Below are the net spin moment per atom, mean nearest-neighbour distance, density and formation energy for 8 crystals that contain hafnium. All values were calculated with PBE using VASP.

| crystal | structure | net moment per atom (μB) | mean nearest-neighbour distance (Å) | density (g/cm³) | formation energy (eV/atom) |
|---|---|---|---|---|---|
| HfCoNi | P-4m2 | 0.12 | 2.5565 | 12.0 | -0.4218 |
| Hf4TiCrN6 | Cmmm | 0.24 | 2.1683 | 11.2 | -1.5396 |
| Hf4Co7Ge6 | Im-3m | 0.00 | 2.5107 | 10.8 | -0.5877 |
| ZrHfCo6B | P4mm | 0.30 | 2.2313 | 9.7 | -0.3530 |
| HfVP2 | Imm2 | 0.13 | 2.4723 | 7.7 | -0.9207 |
| ZrHf2MoO8 | P2 | 0.17 | 2.0505 | 6.7 | -3.0258 |
| HfTi2NbO8 | P-4m2 | 0.08 | 1.9719 | 6.5 | -2.9307 |
| HfTiMo2O8 | P2 | 0.32 | 2.0013 | 5.8 | -2.4650 |

For the mean nearest-neighbour distance, the extremes are HfCoNi at 2.5565 Å and HfTi2NbO8 at 1.9719 Å. In most cases, a crystal with a higher density also has a larger mean nearest-neighbour distance. Compare Hf4TiCrN6 with HfVP2. The density of Hf4TiCrN6 is higher (11.2 g/cm³ against 7.7 g/cm³), while its mean nearest-neighbour distance is smaller (2.1683 Å against 2.4723 Å).